## Table of density of states near the Fermi level and Fermi velocity for crystals of space group Pmmm

We look at 15 crystals of space group Pmmm. The table gives their density of states near the Fermi level and Fermi velocity. The values were calculated in VASP with SCAN. Before these calculations, the structures had been relaxed with PBE. Unlike the other values, the mean atomic mass follows directly from the formula.

<table>
<tr><th>crystal</th><th>DOS within 0.2 eV of the Fermi level (states/eV per atom)</th><th>mean Fermi velocity (×10⁵ m/s)</th><th>mean atomic mass (u)</th></tr>
<tr><td>CuPt3</td><td>1.268</td><td>2.915</td><td>162.2</td></tr>
<tr><td>Ni3Pd</td><td>1.230</td><td>2.628</td><td>70.6</td></tr>
<tr><td>Ni3Pt</td><td>1.171</td><td>2.790</td><td>92.8</td></tr>
<tr><td>MnFe2Co</td><td>0.937</td><td>2.928</td><td>56.4</td></tr>
<tr><td>TiVSi2</td><td>0.624</td><td>4.046</td><td>38.7</td></tr>
<tr><td>CoCuPt2</td><td>0.571</td><td>4.946</td><td>128.2</td></tr>
<tr><td>TiNbSi2</td><td>0.541</td><td>4.963</td><td>49.2</td></tr>
<tr><td>MnFeNiPt</td><td>0.541</td><td>4.622</td><td>91.1</td></tr>
<tr><td>Ti2SiGe</td><td>0.536</td><td>3.970</td><td>49.1</td></tr>
<tr><td>TiTaSi2</td><td>0.494</td><td>5.460</td><td>71.2</td></tr>
<tr><td>HfTiSi2</td><td>0.463</td><td>4.657</td><td>70.6</td></tr>
<tr><td>ZrTiSi2</td><td>0.460</td><td>4.734</td><td>48.8</td></tr>
<tr><td>Ta2ZnGe</td><td>0.457</td><td>5.410</td><td>125.0</td></tr>
<tr><td>FeCoNiPt</td><td>0.441</td><td>4.931</td><td>92.1</td></tr>
<tr><td>CaNiSO</td><td>0.201</td><td>5.354</td><td>36.7</td></tr>
</table>

Crystals with a higher Fermi velocity mostly have a lower density of states near the Fermi level. Not every pair follows the trend. Take TiTaSi2 and FeCoNiPt, with a Fermi velocity of 5.460 ×10⁵ m/s and 4.931 ×10⁵ m/s. The density of states near the Fermi level values are 0.494 states/eV per atom and 0.441 states/eV per atom. So the density of states near the Fermi level of TiTaSi2 is higher, against the trend. The Fermi velocity ranges from 2.628 ×10⁵ m/s for Ni3Pd to 5.460 ×10⁵ m/s for TiTaSi2. Going down the group in TiVSi2 4.046 ×10⁵ m/s, TiNbSi2 4.963 ×10⁵ m/s, TiTaSi2 5.460 ×10⁵ m/s, the Fermi velocity rises step by step.